Calculated formation energy, maximum zone-centre phonon frequency without LO shift and elastic constant C13 of crystals that contain magnesium

The table below lists the formation energy, maximum zone-centre phonon frequency without LO shift and elastic constant C13 of 9 crystals that contain magnesium, all of which I calculated with MACE-MPA-0 in MACE. I should point out that these calculations cannot tell whether every one of these crystals can be made. Some of them exist only on paper.

\begin{tabular}{lrrrr}
\hline
crystal & structure & formation energy (eV/atom) & max. phonon at Γ, no LO shift (cm⁻¹) & C13 (GPa) \\
\hline
Mg2Zn2CdS5 & R3m & -1.0010 & 373.9 & 37 \\
Mg6CdO7 & R-3m & -2.5702 & 593.1 & 71 \\
Mg6Zn2BN & P4/mmm & -0.0425 & 557.2 & 25 \\
Mg4PbAs2P2 & P4/mmm & -0.2339 & 409.8 & 31 \\
MgPbSeC & R3m & 0.4957 & 446.3 & 20 \\
MgSnTe2 & P4/mmm & -0.5385 & 93.6 & 18 \\
YMgNO & P4/mmm & -2.1225 & 509.9 & 92 \\
Mg5Hg2O7 & R-3m & -2.0369 & 550.8 & 77 \\
Mg3ZnSe4 & P-6m2 & -1.0357 & 281.7 & 28 \\
\hline
\end{tabular}

There is a rough trend in the table. The crystals with a higher elastic constant C13 usually have a lower formation energy. An example that breaks the pattern is Mg6Zn2BN compared with MgSnTe2. Its elastic constant C13 (25 GPa) is higher than that of MgSnTe2 (18 GPa), and still its formation energy (-0.0425 eV/atom) is higher than the -0.5385 eV/atom of MgSnTe2.